For 20 crystals that contain oxygen we compute the density, formation energy and band gap with LDA in SIESTA 5.4.2. The table gives the values. The formula fixes the mean atomic mass, so this column is not a calculated result.

<table>
<tr><th>crystal</th><th>mean atomic mass (u)</th><th>density (g/cm³)</th><th>formation energy (eV/atom)</th><th>band gap (eV)</th></tr>
<tr><td>Sr2SnPbO6 (Pmm2)</td><td>59.7</td><td>6.934</td><td>-2.3202</td><td>0.00</td></tr>
<tr><td>BaSO4 (Cmcm)</td><td>38.9</td><td>4.051</td><td>-2.5298</td><td>5.66</td></tr>
<tr><td>TaNbO4 (Cmmm)</td><td>56.3</td><td>8.191</td><td>-3.1097</td><td>0.00</td></tr>
<tr><td>TiTlSeO (Pmm2)</td><td>86.8</td><td>6.707</td><td>-1.4501</td><td>0.00</td></tr>
<tr><td>MgZnO2 (P3m1)</td><td>30.4</td><td>4.389</td><td>-2.4604</td><td>1.94</td></tr>
<tr><td>BaSrNb2O6 (P4/mmm)</td><td>50.7</td><td>6.486</td><td>-3.4636</td><td>0.00</td></tr>
<tr><td>Sr2NbInO6 (Fm-3m)</td><td>47.9</td><td>5.984</td><td>-3.0192</td><td>3.69</td></tr>
<tr><td>Mg5ZnO6 (P-6m2)</td><td>23.6</td><td>3.586</td><td>-2.9126</td><td>2.72</td></tr>
<tr><td>HfTa2O6 (I4/mmm)</td><td>70.7</td><td>11.682</td><td>-3.2345</td><td>0.00</td></tr>
<tr><td>Li2TaNbO6 (R-3)</td><td>38.4</td><td>6.211</td><td>-3.1401</td><td>2.81</td></tr>
<tr><td>NbFePb2O6 (P4/mmm)</td><td>65.9</td><td>9.108</td><td>-2.0972</td><td>0.00</td></tr>
<tr><td>ScNbPb2O6 (Pmm2)</td><td>64.8</td><td>8.152</td><td>-2.7026</td><td>2.18</td></tr>
<tr><td>BaCa3Zr4O12 (P-42m)</td><td>40.7</td><td>5.162</td><td>-3.7195</td><td>3.69</td></tr>
<tr><td>ReO3 (P6_322)</td><td>58.6</td><td>8.875</td><td>-2.1020</td><td>0.00</td></tr>
<tr><td>CaLi2SiO4 (P-3m1)</td><td>18.3</td><td>2.853</td><td>-2.5550</td><td>0.00</td></tr>
<tr><td>TiSnPb2O6 (Fm-3m)</td><td>67.7</td><td>8.952</td><td>-2.2844</td><td>2.57</td></tr>
<tr><td>Zr3HfO8 (Amm2)</td><td>48.3</td><td>7.435</td><td>-4.0398</td><td>3.96</td></tr>
<tr><td>Na3LiO2 (Pn-3m)</td><td>18.0</td><td>2.446</td><td>-1.5580</td><td>2.63</td></tr>
<tr><td>Al3GaPb2O8 (P1)</td><td>49.5</td><td>5.939</td><td>-2.5406</td><td>3.58</td></tr>
<tr><td>LiNbO3 (R-3)</td><td>29.6</td><td>4.612</td><td>-2.9458</td><td>3.84</td></tr>
</table>

HfTa2O6 has the highest density in the table (11.682 g/cm³), and Na3LiO2 has the lowest density (2.446 g/cm³). The mean atomic mass and the density tend to move together: where the mean atomic mass is higher, the density is usually higher too. A case that does not fit is the comparison of TiTlSeO (mean atomic mass 86.8 u, density 6.707 g/cm³) with ReO3 (mean atomic mass 58.6 u, density 8.875 g/cm³), where the higher mean atomic mass is accompanied by a lower density. The crystal TiTlSeO is less dense than ReO3 even though its atoms are heavier. The reason is that they take up more room, 21.49 Å³ per atom against 10.96 Å³, and density is the mean atomic mass divided by the volume per atom. Grouping the 4 crystals that contain lithium gives a mean density of 4.030 g/cm³. Outside this group the mean is 6.977 g/cm³.